### Mean nearest-neighbour distance and formation energy for a set of crystals of four elements

The table lists the mean nearest-neighbour distance and formation energy of 13 crystals of four elements, calculated with PBE+D3 in GPAW 26.7.0.

| crystal | structure | mean nearest-neighbour distance (Å) | formation energy (eV/atom) |
|---|---|---|---|
| MgZnBiI | P3m1 | 2.75 | -0.208 |
| MgZnSbI | P3m1 | 2.68 | -0.306 |
| Zn2HgTe2Se | P3m1 | 2.59 | -0.361 |
| GaInSbAs | P3m1 | 2.58 | -0.207 |
| AlGaSbAs | P3m1 | 2.53 | -0.228 |
| MgZnAsI | P3m1 | 2.53 | -0.466 |
| GaInSeS | P3m1 | 2.52 | -0.596 |
| Ga4SbAs2P | Pm | 2.46 | -0.299 |
| MgZnPI | P3m1 | 2.45 | -0.508 |
| Al4SbAs2P | Pm | 2.45 | -0.411 |
| CsKMg2F6 | Fm-3m | 2.25 | -3.287 |
| Mg2Ga3InO8 | R-3m | 2.02 | -2.142 |
| Li3AlGa2O6 | C2/m | 1.91 | -2.126 |

Where the formation energy is higher, the mean nearest-neighbour distance tends to be larger as well. AlGaSbAs breaks this tendency: its formation energy is higher than that of Zn2HgTe2Se (-0.228 eV/atom against -0.361 eV/atom), yet its mean nearest-neighbour distance is smaller (2.53 Å against 2.59 Å).